# Results for point defects in crystals that contain hafnium: maximum shift of a host atom and defect formation energy

Calculated values of maximum shift of a host atom and defect formation energy for 9 point defects in crystals that contain hafnium are given below. All runs used PET-MAD-S 1.6 in UPET 0.3.1.

\begin{tabular}{lrrrr}
\hline
crystal & crystal structure & defect & max. shift of a host atom (Å) & defect formation energy (eV) \\
\hline
Hf2TiCN2 & Imm2 & N-on-C antisite, cell of 30 atoms & 0.052 & -1.4 \\
HfN & NiAs type & N vacancy, +1\% biaxial strain in the (0001) plane, cell of 35 atoms & 0.067 & -0.3 \\
Hf2Ta3C5 & C2/m & C vacancy (site 1 of 3), cell of 29 atoms & 0.127 & 1.0 \\
HfTi3N4 & R-3m & Hf vacancy, cell of 31 atoms & 0.086 & 2.2 \\
ZrHf & R-3m & Hf vacancy, cell of 31 atoms & 0.022 & 2.2 \\
ZrHfN2 & P-6m2 & N vacancy, cell of 35 atoms & 0.067 & 3.9 \\
Hf2CS & R-3m & S vacancy, cell of 27 atoms & 0.046 & 4.1 \\
ZrHfMo4 & F-43m & Zr vacancy, cell of 23 atoms & 0.041 & 4.3 \\
BaHfS3 & cubic perovskite & Hf vacancy, cell of 39 atoms & 0.198 & 9.4 \\
\hline
\end{tabular}

Comparing the defect formation energy with the maximum shift of a host atom gave no clear pattern for this set. Averaged over the 3 crystals that contain zirconium, the maximum shift of a host atom was 0.043 Å, against 0.096 Å for the rest. The Hf vacancy in BaHfS3 came out with the largest maximum shift of a host atom (0.198 Å), while the Hf vacancy in ZrHf had the smallest maximum shift of a host atom (0.022 Å).

Each defect was neutral, and its energy referred to exchange of atoms with the pure elements.